### Sheets that contain hafnium, calculated electron affinity and band gap

Calculations with PBEsol in CP2K gave the electron affinity and band gap of 10 sheets that contain hafnium, which are listed here.

```
crystal      electron affinity (eV)  band gap (eV)
HfPtSe4                         4.9            0.2
Hf2TiSnS8                       5.9            0.5
ZrHfSe4                         5.3            0.3
Hf4PtSnS12                      5.2            1.3
ZrHfSeS3                        5.4            0.6
Hf2PtSnS8                       5.4            0.9
Hf4SeS7                         5.2            1.0
Hf2TiSe3S3                      5.5            0.1
Zr2Hf2Se3S5                     5.4            0.6
ZrHf4SnS12                      5.9            0.7
```

For the 3 crystals that contain platinum, the mean electron affinity is 5.2 eV. For the remaining crystals it is 5.5 eV. The electron affinity varies without clear dependence on the band gap in this table.